Crystals that contain strontium: density and basal-plane Drude plasma energy

The table below lists 12 crystals that contain strontium with their density and basal-plane Drude plasma energy, all of them calculated with r2SCAN in the unnamed code.

| crystal | structure | density (g/cm³) | basal-plane Drude plasma energy (eV) |
|---|---|---|---|
| SrLiO2 | P4/mmm | 4.0 | 4.5 |
| Sr2NiCuAs2 | P-6m2 | 5.6 | 4.0 |
| SrGa2Ag3 | P6/mmm | 7.3 | 4.4 |
| SrMg2AlIn | I4mm | 3.4 | 4.8 |
| SrIrAs | P6_3/mmc | 8.5 | 6.1 |
| SrRh2P2 | I4/mmm | 6.4 | 4.5 |
| SrPd5 | P6/mmm | 9.2 | 4.2 |
| SrZn5 | P6/mmm | 6.3 | 5.6 |
| SrGa2 | P6/mmm | 4.9 | 4.4 |
| SrIrGe3 | I4mm | 8.2 | 3.7 |
| SrCdSi | P-6m2 | 4.7 | 3.1 |
| SrRhGe3 | I4mm | 6.7 | 3.9 |

SrIrAs comes out with the highest basal-plane Drude plasma energy in the table, 6.1 eV, while SrCdSi has the lowest, 3.1 eV. In this table the density and the basal-plane Drude plasma energy don't show any clear relation to each other.